**Table of surface energy, work function, density of states near the Fermi level and mean nearest-neighbour distance for films that contain hafnium**

Below are 8 films that contain hafnium with their surface energy, work function, density of states near the Fermi level and mean nearest-neighbour distance. The values come from PBEsol calculations in the unnamed code.

| crystal | crystal structure | film | surface energy (J/m²) | work function (eV) | DOS within 0.2 eV of the Fermi level (states/eV per atom) | mean nearest-neighbour distance (Å) |
|---|---|---|---|---|---|---|
| HfTi3(100) | Imm2 | 4.5 Å | 2.0 | 3.4 | 1.750 | 2.734 |
| ZrHfSn(10-10) | P-62m | 13.3 Å | 2.0 | 3.9 | 0.895 | 2.886 |
| HfTiSi2(100) | Pmn2_1 | 7.4 Å | 2.1 | 3.8 | 0.594 | 2.478 |
| HfWN2(11-20) | P-6m2 | 7.3 Å | 2.7 | 4.3 | 0.555 | 2.105 |
| Hf2CN(10-10) | P-3m1 | 11.0 Å | 2.8 | 3.4 | 0.495 | 2.228 |
| HfTiSiGe(010) | Pm | 16.5 Å | 1.9 | 3.8 | 0.455 | 2.537 |
| HfVO4(010) | Cmmm | 6.6 Å | 0.5 | 5.0 | 0.348 | 1.901 |
| ZrHf4C5(110) | C2/m | 6.2 Å | 3.8 | 3.6 | 0.264 | 2.120 |

Of all the entries, HfTi3(100) has the highest density of states near the Fermi level, at 1.750 states/eV per atom. The lowest is that of ZrHf4C5(110), at 0.264 states/eV per atom. On the whole, the density of states near the Fermi level is higher where the mean nearest-neighbour distance is larger.

HfTiSiGe(010) and HfWN2(11-20) go against this: HfTiSiGe(010) has the larger mean nearest-neighbour distance (2.537 Å against 2.105 Å), yet its density of states near the Fermi level is lower (0.455 states/eV per atom against 0.555 states/eV per atom). Crystals that contain titanium (3 of them) have an average density of states near the Fermi level of 0.933 states/eV per atom, and the others one of 0.511 states/eV per atom.